The electron affinity and band gap of films with (001) faces

We consider here 8 films with (001) faces, whose electron affinity and band gap were computed with LDA in CP2K 2026.2 and are listed in the table that follows. All structures had been relaxed beforehand at the PBEsol level.

| crystal | crystal structure | film | electron affinity (eV) | band gap (eV) |
|---|---|---|---|---|
| SnTe(001) | rock salt | 6.3 Å | 3.7 | 0.5 |
| Sc2AlN3(001) | I4/mmm | 6.5 Å | 2.8 | 0.6 |
| Sc2InN3(001) | Immm | 9.6 Å | 3.5 | 0.7 |
| K2MnF4(001) | I4/mmm | 19.7 Å | 1.3 | 1.0 |
| Mg2ZnO3(001) | I4/mmm | 19.0 Å | 2.6 | 2.0 |
| SiGeO4(001) | P2_1 | 21.1 Å | 5.7 | 2.5 |
| SiGeN2O(001) | P2_1 | 9.6 Å | 4.1 | 2.7 |
| RbCl(001) | rock salt | 16.3 Å | 1.7 | 4.5 |

As far as these crystals are concerned, the band gap and the electron affinity seem to vary independently.